## Films with (010) faces: calculated band gap and electron affinity

This memo reports the band gap and electron affinity of 7 films with (010) faces. All values were calculated with PBE+D4 using VASP. All crystal structures had been relaxed with PBE before the present calculations were made.

```
crystal         crystal structure                     film  band gap (eV)  electron affinity (eV)
Ag2O3(010)                   Fdd2                   12.9 Å           0.21                   6.425
Au2S3(010)                   Fdd2                   10.8 Å           0.30                   4.885
AlGaIn2N4(010)                 Cm                    8.4 Å           0.79                   4.549
Ga3As2P(010)                 Imm2                   18.0 Å           0.96                   4.008
AlBN2(010)                      –  10 Å, Al at the surface           2.12                   3.112
Mg2ZnO3(010)                 Immm                    4.3 Å           2.24                   2.814
LaBO3(010)                 P2_1/m                    7.7 Å           3.65                   2.589
```

When the crystals are sorted by increasing electron affinity, their band gaps appear in strictly decreasing order. At 3.65 eV, the band gap of LaBO3(010) is the largest in this set. That of Ag2O3(010), at 0.21 eV, is the smallest.